Band gaps of crystals of space group Ima2

PBE0@PBE calculations in GPAW gave the band gaps listed here for 10 crystals of space group Ima2. Before these calculations, the crystal structures had been relaxed with PBE. The mean atomic mass is not a calculated result but follows from the formula.

```
crystal,mean atomic mass (u),band gap (eV)
SiO2,20.03,8.2
HfSiO4,45.10,6.9
K2Zn3P2Cl2,45.24,3.7
HfGeO4,52.52,6.5
K2Zn3P2Br2,55.12,3.6
GaAlAs2,61.64,2.1
K2Zn3P2I2,65.56,3.8
Ba2ZnBiP,116.00,1.5
Ba2ZnBiAs,124.79,1.5
Ba2ZnBiSb,134.16,1.2
```

A larger band gap tends to go with a lower mean atomic mass. K2Zn3P2I2 and K2Zn3P2Br2 are an exception. With 3.8 eV against 3.6 eV, K2Zn3P2I2 has the larger band gap, yet its mean atomic mass of 65.56 u is higher than the 55.12 u of K2Zn3P2Br2.

The 3 crystals that contain oxygen have a mean band gap of 7.2 eV, the others one of 2.5 eV. Of all entries, SiO2 has the largest band gap (8.2 eV) and Ba2ZnBiSb the smallest band gap (1.2 eV). Down the group, the band gap goes up at some steps and down at others: K2Zn3P2Cl2 3.7 eV, K2Zn3P2Br2 3.6 eV, K2Zn3P2I2 3.8 eV.